## Notes on films with (111) faces: surface energy, mean nearest-neighbour distance, work function and density of states near the Fermi level

Below you find the surface energy, mean nearest-neighbour distance, work function and density of states near the Fermi level for 9 films with (111) faces. The numbers are calculated values. We used r2SCAN in the unnamed plane-wave code.

| crystal | crystal structure | film | surface energy (J/m²) | mean nearest-neighbour distance (Å) | work function (eV) | DOS within 0.2 eV of the Fermi level (states/eV per atom) |
|---|---|---|---|---|---|---|
| LaPd3(111) | Cu3Au type | 9.8 Å | 1.21 | 2.883 | 3.46 | 0.307 |
| Ti3Au(111) | Cu3Au type | 13.9 Å | 1.98 | 2.843 | 4.34 | 1.459 |
| LiAl3(111) | Cu3Au type | 14.0 Å | 0.83 | 2.788 | 3.91 | 0.361 |
| VPt3(111) | Cu3Au type | 13.6 Å | 1.92 | 2.688 | 5.18 | 0.995 |
| Mo(111) | bcc | 8.1 Å | 3.29 | 2.568 | 4.04 | 0.682 |
| V(111) | bcc | 16.2 Å | 2.97 | 2.461 | 3.90 | 1.602 |
| Mg2Sc6O(111) | Fm-3m | 20.8 Å | 1.26 | 2.439 | 3.89 | 0.950 |
| Sc6In2O(111) | Fm-3m | 5.1 Å | 1.30 | 2.436 | 3.99 | 1.250 |
| NiSi2(111) | fluorite | 15.6 Å | 1.13 | 2.310 | 4.66 | 0.290 |

The highest surface energy belongs to Mo(111) (3.29 J/m²). The lowest surface energy belongs to LiAl3(111) (0.83 J/m²). In most cases a higher density of states near the Fermi level goes with a higher surface energy. Sc6In2O(111) and Mo(111) break the pattern. Sc6In2O(111) has the higher density of states near the Fermi level, at 1.250 states/eV per atom against 0.682 states/eV per atom. Its surface energy, 1.30 J/m², is lower than the 3.29 J/m² of Mo(111).